For 21 point defects in crystals that contain tellurium, the distance to the site's neighbours and change in volume per atom given here come from rev-vdW-DF2 calculations run in VASP 6.6.1.

```
crystal	crystal structure	defect	mean distance to neighbours (Å)	change in volume (%)
WMo3Te4Se4	Pm	25% As	2.56	-3.8
Mo4Te7S	P3m1	14.3% Cl	2.61	-3.0
InSbTe2Se	R3m	14.3% Mg	2.90	-1.7
CrSiTe3	R-3	Al-doped, cell of 30 atoms	2.57	-1.7
W4Te3Se5	P3m1	20% P	2.41	-1.4
GeBi2Te2Se2	R3m	As-doped, cell of 28 atoms	3.03	-1.3
GeSnTeSe	Pmn2_1	25% Bi, −3% biaxial strain in the (010) plane	2.98	-0.9
GeBiSbTe4	R3m	Se-doped, cell of 28 atoms	2.90	-0.9
TaW3Te2S6	P3m1	25% Sb	2.88	-0.8
Sc2Ge2Te5	P-3m1	Hf-doped, cell of 36 atoms	2.93	-0.5
Mo2Te3Se	P-6m2	Cl-doped, cell of 36 atoms	2.56	-0.4
Ga2TeSe	P6_3mc	Bi-doped, +0.8% biaxial strain in the (0001) plane, cell of 32 atoms	2.72	-0.3
GeSb4Te7	P-3m1	Pb-doped, cell of 48 atoms	3.18	-0.2
Sb2Te2S	R3m	25% Bi, +1.2% biaxial strain in the (0001) plane	3.21	-0.2
WMoTe2Se2	Pm	Ta-doped, cell of 24 atoms	2.68	0.3
Ge2Sb4Te5Se3	Pm	Bi-doped, cell of 28 atoms	3.05	0.5
ScGeSbTe4	R3m	In-doped, cell of 28 atoms	3.03	0.7
SnBiSbTe4	R3m	I-doped, cell of 28 atoms	3.35	1.3
GeSnTeS	R3m	Bi-doped, cell of 28 atoms	3.03	1.7
TiTe2	CdI2 type	25% Bi, −1.6% biaxial strain in the (0001) plane	2.98	2.0
WMoTe4	P-6m2	Bi-doped, −1.6% biaxial strain in the (0001) plane, cell of 24 atoms	3.07	5.3
```

I-doped SnBiSbTe4 has the largest distance to the site's neighbours in the table (3.35 Å), and W4Te3Se5 with 20% P has the smallest distance to the site's neighbours (2.41 Å). In general, the distance to the site's neighbours is larger where the change in volume per atom is larger. Compare Ta-doped WMoTe2Se2 with As-doped GeBi2Te2Se2: the change in volume per atom is 0.3 % against -1.3 %, while the distance to the site's neighbours is 2.68 Å against 3.03 Å, so the distance to the site's neighbours of Ta-doped WMoTe2Se2 is smaller despite its larger change in volume per atom. Cl-doped Mo2Te3Se and InSbTe2Se with 14.3% Mg likewise break the trend. The change in volume per atom of Cl-doped Mo2Te3Se is larger, at -0.4 % compared with -1.7 %, whereas its distance to the site's neighbours is smaller: 2.56 Å against 2.90 Å for InSbTe2Se with 14.3% Mg. Averaged over the 7 crystals that contain antimony, the distance to the site's neighbours is 3.09 Å, compared with 2.79 Å for the rest.